Elastic constant C33 and longitudinal speed of sound of crystals of space group I-4m2

Using MACE 0.3.16 with MACE-MPA-0, we computed the elastic constant C33 and longitudinal speed of sound of 13 crystals of space group I-4m2. The results are listed in the table. The column with the mean atomic mass was added from the formulas and was not an output of the calculations.

| crystal | C33 (GPa) | mean atomic mass (u) | longitudinal speed of sound (km/s) |
|---|---|---|---|
| ZnGaCuIr | 197.1 | 97.7 | 4.40 |
| Ti2Mo2CN | 137.6 | 52.3 | 6.43 |
| ZrNbSi2O8 | 436.2 | 30.7 | 8.25 |
| Zn2CuO3 | 134.7 | 40.4 | 5.31 |
| CdHgTeSe | 44.8 | 129.9 | 2.90 |
| LuScAs2O8 | 347.7 | 41.5 | 6.45 |
| LuTaSi2O8 | 453.6 | 45.0 | 7.09 |
| ErCoAuB2 | 281.6 | 89.0 | 4.76 |
| Zr2TiSiO8 | 424.1 | 32.2 | 8.08 |
| CeGd2O3 | 103.5 | 83.8 | 3.88 |
| NaAlH4 | 43.9 | 9.0 | 5.46 |
| ErCoCuB2 | 202.3 | 62.3 | 5.44 |
| Ga3AsP2 | 116.7 | 57.7 | 5.51 |

The highest elastic constant C33 in the table was found for LuTaSi2O8, at 453.6 GPa, while the lowest elastic constant C33 was that of NaAlH4, at 43.9 GPa. Crystals with a higher longitudinal speed of sound tended to have a higher elastic constant C33 as well. An exception to this was NaAlH4: its longitudinal speed of sound (5.46 km/s) was higher than that of ZnGaCuIr (4.40 km/s), but its elastic constant C33 (43.9 GPa) was lower than that of ZnGaCuIr (197.1 GPa). The 3 crystals that contain silicon had a mean elastic constant C33 of 438.0 GPa, while the mean for the remaining crystals was 161.0 GPa.